Below are the Fermi velocity and density of states near the Fermi level of 12 crystals that contain carbon. They were calculated with AM05. The program was VASP. All structures had already been relaxed with r2SCAN. This is a different method from the one used for the values. The column for mean atomic mass needs no calculation. It is taken from the chemical formula.

```
crystal	mean Fermi velocity (×10⁵ m/s)	DOS within 0.2 eV of the Fermi level (states/eV per atom)	mean atomic mass (u)
GeC (WC type)	10.1	0.380	42.32
ZrTiCN (R3m)	6.5	0.314	41.28
Hf2PC (R3m)	4.0	0.487	99.99
HfNbC (R3m)	3.9	0.652	94.47
TaNbCN (P3m1)	3.8	0.519	74.97
TiWSiC (R3m)	3.7	0.739	67.95
TiMoSiC (R3m)	3.4	0.776	45.98
TiNbC (R3m)	3.3	0.746	50.93
TiVSiC (R3m)	2.8	0.810	34.73
HfVSiC (R3m)	2.7	0.751	67.38
ZrVSiC (R3m)	2.6	0.759	45.57
BaGeCO (P3m1)	2.3	0.893	59.49
```

BaGeCO has the highest density of states near the Fermi level in the table, at 0.893 states/eV per atom. ZrTiCN has the lowest, at 0.314 states/eV per atom. In most cases, the crystal with the higher Fermi velocity has the lower density of states near the Fermi level.

TiMoSiC and HfVSiC form an exception. TiMoSiC has the higher Fermi velocity of the two, with 3.4 ×10⁵ m/s against 2.7 ×10⁵ m/s. Its density of states near the Fermi level, however, is higher, with 0.776 states/eV per atom against 0.751 states/eV per atom. The tendency also fails for TiVSiC and ZrVSiC. Here TiVSiC has a higher Fermi velocity (2.8 ×10⁵ m/s versus 2.6 ×10⁵ m/s). Its density of states near the Fermi level, however, is higher (0.810 states/eV per atom versus 0.759 states/eV per atom). Consider the 5 crystals that contain silicon. Their density of states near the Fermi level has a mean of 0.767 states/eV per atom. The other crystals have a mean density of states near the Fermi level of 0.570 states/eV per atom. Going down the group in TiVSiC 0.810 states/eV per atom, ZrVSiC 0.759 states/eV per atom, HfVSiC 0.751 states/eV per atom, the density of states near the Fermi level decreases step by step.